Point defects in crystals that contain nitrogen: change in volume per atom and distance to the site's neighbours

For 7 point defects in crystals that contain nitrogen, change in volume per atom and distance to the site's neighbours were calculated with SIESTA at the WC level, and the results are collected below.

```
crystal     crystal structure                      defect  change in volume (%)  mean distance to neighbours (Å)
Na5C3N6                 Im-3m   O-doped, cell of 28 atoms                   0.5                            1.283
Ga2PN                    P3m1                    5.56% Si                  -0.1                            1.795
Ta4NbN5                 P-6m2                       20% C                   1.1                            2.217
W4MoN5                   Amm2                    12.5% Zr                   1.5                            2.229
AlGa2PN2                   Cm                      25% Hg                   3.8                            2.308
InN               zinc blende  Si-doped, cell of 32 atoms                   3.7                            2.487
La3Si2N3O4               Immm                       25% F                   4.2                            2.667
```

In general, the change in volume per atom is larger where the distance to the site's neighbours is larger, with some exceptions. For Ga2PN with 5.56% Si and O-doped Na5C3N6, things go the other way: Ga2PN with 5.56% Si leads in distance to the site's neighbours with 1.795 Å against 1.283 Å, but its change in volume per atom is smaller, at -0.1 % compared with 0.5 %. At 4.2 %, the change in volume per atom of La3Si2N3O4 with 25% F is the largest in the set, while Ga2PN with 5.56% Si comes lowest with -0.1 %.